Net spin moment per atom and formation energy, computed for crystals of space group P2

Below you'll find the net spin moment per atom and formation energy of 8 crystals of space group P2. Everything was calculated in SIESTA at the PBE level.

```
crystal	net moment per atom (μB)	formation energy (eV/atom)
HfV2MoO8	0.330	-2.507
HfV2WO8	0.332	-2.549
MgCuW2O8	0.083	-2.025
Fe2WMoO8	0.667	-1.794
ZrHf2MoO8	0.167	-3.089
HfTiV2O8	0.167	-2.835
CrMoSb4	0.000	0.173
HfNbV2O8	0.250	-2.748
```

Between formation energy and net spin moment per atom there's no clear relation in this table. CrMoSb4 has the highest formation energy here, 0.173 eV/atom. At the other end is ZrHf2MoO8, with -3.089 eV/atom.

Not all of these crystals are known to be makeable. Some exist only on paper, and calculations like these don't settle the question.